For 11 crystals of space group P4mm we calculated the density of states near the Fermi level and Fermi velocity with LDA, using GPAW 26.7.0, and collected the results in the table below. The atomic positions and cell shapes were taken from a prior relaxation with PBEsol. The mean atomic mass in the table is not a result of the calculations. It follows directly from the formula.

```json
[
  {"crystal": "MnCdCoSi", "DOS within 0.2 eV of the Fermi level (states/eV per atom)": 0.39, "mean atomic mass (u)": 63.6, "mean Fermi velocity (×10⁵ m/s)": 4.1},
  {"crystal": "AlCoCuW", "DOS within 0.2 eV of the Fermi level (states/eV per atom)": 0.58, "mean atomic mass (u)": 83.3, "mean Fermi velocity (×10⁵ m/s)": 3.6},
  {"crystal": "TiNiCuW", "DOS within 0.2 eV of the Fermi level (states/eV per atom)": 0.75, "mean atomic mass (u)": 88.5, "mean Fermi velocity (×10⁵ m/s)": 2.6},
  {"crystal": "MnFeNiPt", "DOS within 0.2 eV of the Fermi level (states/eV per atom)": 1.39, "mean atomic mass (u)": 91.1, "mean Fermi velocity (×10⁵ m/s)": 2.1},
  {"crystal": "NiPtSiGe", "DOS within 0.2 eV of the Fermi level (states/eV per atom)": 0.27, "mean atomic mass (u)": 88.6, "mean Fermi velocity (×10⁵ m/s)": 6.1},
  {"crystal": "MnCdFePb", "DOS within 0.2 eV of the Fermi level (states/eV per atom)": 0.96, "mean atomic mass (u)": 107.6, "mean Fermi velocity (×10⁵ m/s)": 2.6},
  {"crystal": "NiPdSiGe", "DOS within 0.2 eV of the Fermi level (states/eV per atom)": 0.29, "mean atomic mass (u)": 66.5, "mean Fermi velocity (×10⁵ m/s)": 6.6},
  {"crystal": "TiCuAgW", "DOS within 0.2 eV of the Fermi level (states/eV per atom)": 0.99, "mean atomic mass (u)": 100.8, "mean Fermi velocity (×10⁵ m/s)": 2.7},
  {"crystal": "TiCuIrW", "DOS within 0.2 eV of the Fermi level (states/eV per atom)": 0.80, "mean atomic mass (u)": 121.9, "mean Fermi velocity (×10⁵ m/s)": 2.3},
  {"crystal": "GaTlTeSe", "DOS within 0.2 eV of the Fermi level (states/eV per atom)": 0.41, "mean atomic mass (u)": 120.2, "mean Fermi velocity (×10⁵ m/s)": 6.5},
  {"crystal": "NiIrSiGe", "DOS within 0.2 eV of the Fermi level (states/eV per atom)": 0.39, "mean atomic mass (u)": 87.9, "mean Fermi velocity (×10⁵ m/s)": 4.8}
]
```

As a rule, the density of states near the Fermi level is lower where the Fermi velocity is higher. This is a tendency, not a strict law. TiCuAgW and TiCuIrW are an example where the tendency fails: the Fermi velocity of TiCuAgW is higher (2.7 ×10⁵ m/s against 2.3 ×10⁵ m/s), and still its density of states near the Fermi level, 0.99 states/eV per atom, is higher than the 0.80 states/eV per atom found for TiCuIrW. On average, the density of states near the Fermi level is 0.34 states/eV per atom for the 4 crystals that contain silicon, and 0.84 states/eV per atom for the rest.